# Table of Fermi velocity and density of states near the Fermi level for crystals of space group P3m1

The table lists Fermi velocity and density of states near the Fermi level for 12 crystals of space group P3m1, calculated with rev-vdW-DF2 in CP2K. All crystal structures had been relaxed with PBEsol before these calculations.

```
crystal   mean Fermi velocity (×10⁵ m/s)  DOS within 0.2 eV of the Fermi level (states/eV per atom)
CuAgAuSn                           9.285                                                      0.379
TaWC                               6.682                                                      0.328
TaNbN                              6.495                                                      0.376
NbWC                               6.343                                                      0.358
TaVN                               4.723                                                      0.462
TaVGe                              3.206                                                      0.659
TaVC                               2.622                                                      0.375
TiAl2Ag                            2.395                                                      0.915
TiWC                               2.251                                                      0.323
HfWC                               2.242                                                      0.311
ZrWC                               2.161                                                      0.549
TiAl2Rh                            2.070                                                      0.963
```

Of all entries, TiAl2Rh has the highest density of states near the Fermi level, at 0.963 states/eV per atom, and HfWC the lowest, at 0.311 states/eV per atom. In this set, the density of states near the Fermi level does not follow the Fermi velocity in any clear way.